**Calculated formation energy, elastic constant C33 and maximum zone-centre phonon frequency without LO shift for crystals of two elements**

We calculated formation energy, elastic constant C33 and maximum zone-centre phonon frequency without LO shift for 7 crystals of two elements with PBEsol, using GPAW, and put the results in the table below.

```json
[
  {"crystal": "TiCu (P3m1)", "formation energy (eV/atom)": 0.0932, "C33 (GPa)": 203.57, "max. phonon at Γ, no LO shift (cm⁻¹)": 251},
  {"crystal": "Si9Ge (I-4)", "formation energy (eV/atom)": 0.0046, "C33 (GPa)": 152.67, "max. phonon at Γ, no LO shift (cm⁻¹)": 503},
  {"crystal": "Na2Tl (P6/mmm)", "formation energy (eV/atom)": -0.0738, "C33 (GPa)": 53.75, "max. phonon at Γ, no LO shift (cm⁻¹)": 163},
  {"crystal": "BeTe (wurtzite)", "formation energy (eV/atom)": -0.3548, "C33 (GPa)": 138.80, "max. phonon at Γ, no LO shift (cm⁻¹)": 511},
  {"crystal": "TiH2 (I4/mmm)", "formation energy (eV/atom)": -0.5936, "C33 (GPa)": 172.39, "max. phonon at Γ, no LO shift (cm⁻¹)": 1379},
  {"crystal": "GeO2 (P3_221)", "formation energy (eV/atom)": -1.6333, "C33 (GPa)": 104.79, "max. phonon at Γ, no LO shift (cm⁻¹)": 919},
  {"crystal": "Y2O3 (P-3m1)", "formation energy (eV/atom)": -3.6332, "C33 (GPa)": 182.98, "max. phonon at Γ, no LO shift (cm⁻¹)": 505}
]
```

Sorting by formation energy doesn't put elastic constant C33 in any recognisable order here. The range of elastic constant C33 runs from 53.75 GPa for Na2Tl up to 203.57 GPa for TiCu.